Calculated substitution energy and density of states near the Fermi level for phosphorus-doped crystals that contain carbon

Calculations with r2SCAN in VASP 6.6.1 gave the substitution energy and density of states near the Fermi level listed here. The table holds 10 phosphorus-doped crystals that contain carbon.

| crystal | crystal structure | defect | substitution energy (eV) | DOS within 0.4 eV of the Fermi level (states/eV per atom) |
|---|---|---|---|---|
| Zr2HfCN2 | P3m1 | P-doped, cell of 24 atoms | 3.094 | 0.286 |
| TaNbC2 | R-3m | P-doped, cell of 28 atoms | 1.599 | 0.330 |
| TiNbC2 | R-3m | P-doped, cell of 28 atoms | 1.326 | 0.322 |
| ThB2C | R-3m | P-doped, cell of 24 atoms | 0.926 | 0.307 |
| Hf2InC | P6_3/mmc | P-doped, cell of 32 atoms | 0.771 | 0.283 |
| Si9GeC4 | Cm | P-doped, cell of 28 atoms | 0.038 | 0.131 |
| NbSi2C3 | P3m1 | P-doped, cell of 24 atoms | -0.017 | 0.282 |
| Si3GeC2 | Cmc2_1 | P-doped, cell of 24 atoms | -0.478 | 0.171 |
| Si4GeC3 | Amm2 | P-doped, cell of 32 atoms | -1.729 | 0.085 |
| Si2Ge2SnC | Cm | P-doped, cell of 36 atoms | -2.450 | 0.127 |

The substitution energy ranges from -2.450 eV for P-doped Si2Ge2SnC to 3.094 eV for P-doped Zr2HfCN2. Sort the crystals by substitution energy. The density of states near the Fermi level then mostly rises along the list. So a higher substitution energy tends to go with a higher density of states near the Fermi level. The tendency does not hold for P-doped Zr2HfCN2 and P-doped TiNbC2. The substitution energy is 3.094 eV for P-doped Zr2HfCN2 and 1.326 eV for P-doped TiNbC2. The density of states near the Fermi level is 0.286 states/eV per atom for P-doped Zr2HfCN2 and 0.322 states/eV per atom for P-doped TiNbC2, so lower for P-doped Zr2HfCN2. Group the crystals. 5 of them contain silicon, with a mean substitution energy of -0.927 eV. The others give a mean of 1.543 eV.